For 9 films with (001) faces that contain silicon, the electron affinity, ionisation energy and minimum direct gap were calculated with PBE in GPAW. The results follow. Relaxation of the structures was done separately, with PBEsol, before the present calculations.

```
crystal        crystal structure                    film  electron affinity (eV)  ionisation energy (eV)  minimum direct gap (eV)
Si3Ge(001)                  P2/m         6.7 Å, H-capped                    3.37                     4.5                      1.2
ZnSiO3(001)                 C2/m                  11.0 Å                    4.65                     7.6                      2.9
SiGeSn(001)                 C2/m         5.3 Å, H-capped                    3.43                     4.8                      1.4
Si5S2O8(001)                   –   9 Å, S at the surface                    4.13                     7.1                      3.0
NaSi2(001)                P4_132                   6.4 Å                    3.91                     4.1                      0.2
Si(001)                  diamond         9.5 Å, H-capped                    3.67                     5.0                      1.4
SiGeO4(001)                 P2_1                   7.0 Å                    5.04                     8.1                      3.0
SiO2(001)               P4_12_12                   7.0 Å                    4.00                     7.8                      3.9
Si5Se2O8(001)                  –  9 Å, Se at the surface                    4.04                     6.5                      2.5
```

Where the electron affinity is larger, the ionisation energy is mostly higher too. Si5S2O8(001) and SiO2(001) depart from this. Si5S2O8(001) has the larger electron affinity (4.13 eV against 4.00 eV), yet its ionisation energy is lower (7.1 eV against 7.8 eV).

The same holds for NaSi2(001) relative to SiGeSn(001). At 3.91 eV, its electron affinity is larger than the 3.43 eV of SiGeSn(001), yet its ionisation energy, 4.1 eV, is lower than the 4.8 eV of SiGeSn(001). SiGeO4(001) shows the largest electron affinity of the set, 5.04 eV, and Si3Ge(001) the smallest, 3.37 eV. Crystals that contain oxygen, 5 in number, show a mean electron affinity of 4.37 eV, while the others show 3.60 eV.